Point defects in crystals that contain oxygen: calculated distance to the site's neighbours and change in volume per atom

All entries in the table below, the distance to the site's neighbours and change in volume per atom of 14 point defects in crystals that contain oxygen, are results of calculations with MACE-MPA-0+D3(BJ) performed in MACE.

| crystal | crystal structure | defect | mean distance to neighbours (Å) | change in volume (%) |
|---|---|---|---|---|
| ZrO2 | P2_1/c | Cl-doped, cell of 24 atoms | 2.581 | 2.6 |
| La2Lu2Y2O9 | P3m1 | F-doped, cell of 45 atoms | 2.355 | 0.2 |
| La3YO6 | Cm | 16.7% N | 2.331 | 2.1 |
| BaZr2SnO6 | Pmm2 | Bi-doped, cell of 40 atoms | 2.302 | 0.3 |
| ZrHfO4 | P-4m2 | 25% Bi | 2.300 | 3.7 |
| ZnIn4CdO8 | F-43m | H-doped, cell of 28 atoms | 2.273 | 0.3 |
| HfSnO4 | Cmmm | Bi-doped, +1.6% biaxial strain in the (100) plane, cell of 24 atoms | 2.239 | 1.6 |
| MgGa2O4 | spinel | Bi-doped, cell of 28 atoms | 2.194 | 5.3 |
| ZnBe3SeO3 | Pm | Cu-doped, cell of 32 atoms | 2.148 | 0.0 |
| ZnCu2O4 | I4_1/amd | In-doped, cell of 28 atoms | 2.087 | 1.9 |
| ZrGePb2O6 | I4mm | 8.33% N | 2.010 | 0.6 |
| BaSnO3 | cubic perovskite | V-doped, cell of 40 atoms | 1.955 | -1.8 |
| Li2NbCo3O8 | P6_3mc | V-doped, cell of 28 atoms | 1.934 | 6.1 |
| NaNbO3 | R3c | Mo-doped, cell of 30 atoms | 1.871 | -0.7 |

No clear connection between the change in volume per atom and the distance to the site's neighbours emerges from these data. The distance to the site's neighbours is largest for Cl-doped ZrO2 (2.581 Å) and smallest for Mo-doped NaNbO3 (1.871 Å).